This page collects 8 crystals that contain titanium together with their basal-plane product of resistivity and mean free path, basal-plane Drude plasma energy and electron mean free path at 300 K, which we calculated with r2SCAN using the unnamed plane-wave code. While the other values are calculated, the mean atomic mass is read off from the composition given by the formula.

```
crystal  structure  basal-plane product of resistivity and mean free path (×10⁻¹⁶ Ω m²)  mean atomic mass (u)  basal-plane Drude plasma energy (eV)  electron mean free path at 300 K (nm)
TiNb2N3      P-6m2                                                               14.981                    46                                  3.16                                    6.3
Ti2AlC         R3m                                                               13.680                    34                                  4.27                                   14.1
Ti2AlC        R-3m                                                               12.787                    34                                  4.37                                   12.8
TiAl2Rh     P4/mmm                                                                8.835                    51                                  5.32                                    5.7
TiNbB         P3m1                                                               10.748                    51                                  3.93                                    3.9
Ti2AlCu     P4/mmm                                                               10.052                    47                                  3.99                                    4.6
TiAl       WC type                                                                7.108                    37                                  5.29                                    2.5
TiVCN          R3m                                                                8.075                    31                                  5.49                                    2.4
```

Looking at the electron mean free path at 300 K, the values span from 2.4 nm for TiVCN to 14.1 nm for Ti2AlC (R3m). On the whole, the electron mean free path at 300 K follows the basal-plane product of resistivity and mean free path: where the basal-plane product of resistivity and mean free path is larger, the electron mean free path at 300 K tends to be longer too. The tendency does not hold for TiNbB and TiAl2Rh. Although the basal-plane product of resistivity and mean free path of TiNbB is larger (10.748 ×10⁻¹⁶ Ω m² against 8.835 ×10⁻¹⁶ Ω m²), its electron mean free path at 300 K is shorter than that of TiAl2Rh (3.9 nm against 5.7 nm).